# Indium-doped crystals that contain selenium: calculated distance to the site's neighbours, change in volume per atom and density of states near the Fermi level

For 6 indium-doped crystals that contain selenium I computed distance to the site's neighbours, change in volume per atom and density of states near the Fermi level at the PBE+D3(BJ) level in VASP. The table gives the values.

| crystal | crystal structure | defect | mean distance to neighbours (Å) | change in volume (%) | DOS within 0.4 eV of the Fermi level (states/eV per atom) |
|---|---|---|---|---|---|
| TiSnSe4 | P-3m1 | In-doped, cell of 24 atoms | 2.741 | 1.840 | 0.262 |
| PtSnSe4 | P-3m1 | In-doped, cell of 24 atoms | 2.737 | -1.665 | 0.194 |
| TiMoSe4 | P-6m2 | In-doped, cell of 24 atoms | 2.710 | 3.751 | 0.607 |
| Sn2TeSeS2 | P3m1 | In-doped, cell of 24 atoms | 2.697 | -1.612 | 0.279 |
| NbMoSe2S2 | P-6m2 | In-doped, cell of 24 atoms | 2.597 | 2.557 | 0.335 |
| TaMoSe2S2 | P-6m2 | In-doped, cell of 24 atoms | 2.597 | 3.910 | 0.591 |

I find the highest density of states near the Fermi level for In-doped TiMoSe4 (0.607 states/eV per atom) and the lowest for In-doped PtSnSe4 (0.194 states/eV per atom). Sorting by change in volume per atom shows a tendency: the crystals with a larger change in volume per atom mostly have a higher density of states near the Fermi level.

This does not hold for In-doped TiSnSe4 and In-doped Sn2TeSeS2. Although In-doped TiSnSe4 has the larger change in volume per atom (1.840 % against -1.612 %), its density of states near the Fermi level of 0.262 states/eV per atom is lower than that of In-doped Sn2TeSeS2, 0.279 states/eV per atom. Averaged over the 3 crystals that contain molybdenum, the density of states near the Fermi level is 0.511 states/eV per atom, against 0.245 states/eV per atom for the remaining ones.